# Computed lattice parameter a and maximum zone-centre phonon frequency without LO shift across crystals of space group P-43m

For 8 crystals of space group P-43m, the lattice parameter a and maximum zone-centre phonon frequency without LO shift were calculated with PBE+D3(BJ) using CP2K. The results are given below. No calculation is involved in the mean atomic mass, which is determined by the formula.

| crystal | a (Å) | mean atomic mass (u) | max. phonon at Γ, no LO shift (cm⁻¹) |
|---|---|---|---|
| Al4AsP3 | 5.508 | 34 | 433 |
| Ga4PN3 | 4.779 | 44 | 554 |
| Al4As3P | 5.622 | 45 | 405 |
| Ga4As3P | 5.638 | 67 | 349 |
| GeSn4C3 | 5.362 | 73 | 505 |
| Sr4GeBr4 | 7.154 | 83 | 155 |
| In4As3P | 6.080 | 89 | 295 |
| GePb4C3 | 5.638 | 117 | 446 |

In most cases, a higher maximum zone-centre phonon frequency without LO shift goes with a smaller lattice parameter a. The tendency does not hold for GePb4C3 and Al4As3P. Although GePb4C3 has the higher maximum zone-centre phonon frequency without LO shift, 446 cm⁻¹ compared with 405 cm⁻¹, its lattice parameter a of 5.638 Å is larger than the 5.622 Å of Al4As3P. Moving down the group in the series Al4As3P 405 cm⁻¹, Ga4As3P 349 cm⁻¹, In4As3P 295 cm⁻¹, the maximum zone-centre phonon frequency without LO shift drops at each step. At 554 cm⁻¹, the maximum zone-centre phonon frequency without LO shift of Ga4PN3 is the highest in the set. That of Sr4GeBr4, 155 cm⁻¹, is the lowest.